**Calculated Fermi velocity and density of states near the Fermi level of crystals of two elements**

Using FLEUR at the LDA (VWN) level, the Fermi velocity and density of states near the Fermi level were computed for 10 crystals of two elements, and the table below reports them. Before these calculations, the crystal structures had been relaxed with a different method, PBE+D3(BJ).

```
crystal	mean Fermi velocity (×10⁵ m/s)	DOS within 0.2 eV of the Fermi level (states/eV per atom)
GaSe (NiAs type)	8.674	0.283
HfTe2 (CdI2 type)	5.219	0.309
PdS2 (CdI2 type)	4.329	0.340
ZrTe2 (CdI2 type)	5.349	0.346
TiTe2 (CdI2 type)	4.494	0.487
SiTe2 (CdI2 type)	5.565	0.488
NbS2 (CdI2 type)	4.868	0.542
VTe2 (CdI2 type)	2.878	0.902
NiS (P4/nmm)	3.394	1.049
CoI2 (P4/mmm)	2.282	1.914
```

For most pairs of crystals in the table, the one whose Fermi velocity is higher has the lower density of states near the Fermi level. The comparison between SiTe2 and PdS2 departs from this pattern, since SiTe2 has the higher Fermi velocity, 5.565 ×10⁵ m/s against 4.329 ×10⁵ m/s, while its density of states near the Fermi level is higher, 0.488 states/eV per atom against 0.340 states/eV per atom.